Calculated band gap, longitudinal speed of sound, effective electron mass and elastic constant C13 for crystals of space group P3m1

Below are band gap, longitudinal speed of sound, effective electron mass and elastic constant C13 of 8 crystals of space group P3m1. All values come from PBE calculations in Quantum ESPRESSO.

| crystal | band gap (eV) | longitudinal speed of sound (km/s) | electron mass (mₑ) | C13 (GPa) |
|---|---|---|---|---|
| Zn4Te3Se | 0.59 | 3.773 | 0.1 | 25 |
| Zn2TeSe | 0.43 | 3.900 | 0.1 | 27 |
| LiAgF2 | 1.66 | 3.654 | 0.8 | 36 |
| BeCd2SeS2 | 1.47 | 4.348 | 0.2 | 40 |
| ZnBeCdS3 | 1.74 | 5.155 | 0.2 | 42 |
| B2PN | 0.46 | 12.135 | 0.4 | 55 |
| AlB2PN2 | 0.78 | 10.950 | 0.4 | 71 |
| YScInN3 | 1.21 | 6.940 | 0.5 | 85 |

In most cases, the longitudinal speed of sound increases as the elastic constant C13 does. Against this tendency, YScInN3 has a higher elastic constant C13 than B2PN (85 GPa against 55 GPa) and still a lower longitudinal speed of sound (6.940 km/s against 12.135 km/s). The highest longitudinal speed of sound is found for B2PN and the lowest longitudinal speed of sound for LiAgF2, at 12.135 km/s and 3.654 km/s.